Bulk modulus and lattice parameter a for a set of crystals of space group P3m1 that contain antimony

Calculated values of the bulk modulus and lattice parameter a follow for 6 crystals of space group P3m1 that contain antimony. The method is PBEsol+D3, and the program is SIESTA.

<table>
<tr><th>crystal</th><th>bulk modulus (GPa)</th><th>a (Å)</th></tr>
<tr><td>Al3SbAsP</td><td>69</td><td>4.0759</td></tr>
<tr><td>Al2SbAs</td><td>63</td><td>4.1738</td></tr>
<tr><td>AlInSbP</td><td>61</td><td>4.2387</td></tr>
<tr><td>GaAlSb2</td><td>55</td><td>4.3273</td></tr>
<tr><td>AlGa2Sb3</td><td>55</td><td>4.3321</td></tr>
<tr><td>GaInSb2</td><td>49</td><td>4.4471</td></tr>
</table>

The lattice parameter a tends to fall as the bulk modulus rises. The largest lattice parameter a belongs to GaInSb2 (4.4471 Å), the smallest lattice parameter a to Al3SbAsP (4.0759 Å). Averaged over the 3 crystals that contain gallium, the lattice parameter a is 4.3688 Å. Averaged over the others, it is 4.1628 Å.